# Crystals of space group I4/mmm: mean nearest-neighbour distance and net spin moment per atom

The mean nearest-neighbour distance and net spin moment per atom tabulated here were calculated for 12 crystals of space group I4/mmm. The calculations used PBE and were run in VASP 6.6.1.

| crystal | mean nearest-neighbour distance (Å) | net moment per atom (μB) |
|---|---|---|
| GdNi2B2C | 1.868 | 1.2 |
| NbCrF6 | 1.956 | 0.4 |
| CrN | 2.060 | 0.0 |
| Sr2FeO4 | 2.102 | 0.5 |
| ScCr5Sn2C2 | 2.195 | 0.9 |
| K2MnF4 | 2.261 | 0.0 |
| Mn2FeCo2 | 2.418 | 0.8 |
| CaCo2As2 | 2.496 | 0.3 |
| Ce2TeO2 | 2.583 | 0.4 |
| EuGa4 | 2.719 | 1.4 |
| MnPt4 | 2.734 | 0.8 |
| CaMnBiAs | 2.871 | 0.0 |

A near match in mean nearest-neighbour distance, 2.719 Å for EuGa4 and 2.734 Å for MnPt4, does not carry over to the net spin moment per atom, which is 1.4 μB and 0.8 μB respectively. Within this set, knowing the mean nearest-neighbour distance of a crystal says little about its net spin moment per atom.